Computed ionisation energy, surface energy relative to the bulk and H2, band gap and electron affinity for films that contain tin

The 6 films that contain tin in the table below were calculated with r2SCAN in GPAW, and for each we give the ionisation energy, surface energy relative to the bulk and H2, band gap and electron affinity.

| crystal | crystal structure | film | ionisation energy (eV) | surface energy against bulk and H2 (J/m²) | band gap (eV) | electron affinity (eV) |
|---|---|---|---|---|---|---|
| GeSn(001) | Pmma | 12.3 Å, H-capped | 4.69 | 0.8 | 0.21 | 4.5 |
| SiGe2Sn(110) | I-42d | 4.2 Å, H-capped | 5.09 | 0.3 | 2.20 | 2.9 |
| Ge3Sn(10-10) | P-3m1 | 7.2 Å, H-capped | 4.54 | 0.3 | 0.84 | 3.7 |
| Si3Sn(100) | P2/m | 11.4 Å, H-capped | 4.57 | 0.2 | 0.72 | 3.8 |
| SiSn(100) | Imm2 | 4.2 Å, H-capped | 5.07 | 0.2 | 2.10 | 3.0 |
| Si5Sn(11-20) | P3m1 | 8.0 Å, H-capped | 4.81 | 0.1 | 1.41 | 3.4 |

SiGe2Sn(110) has the largest band gap in the table, at 2.20 eV, and GeSn(001) has the smallest band gap, at 0.21 eV. Ranked by electron affinity, the crystals fall in precisely the reverse of the order they take when ranked by band gap.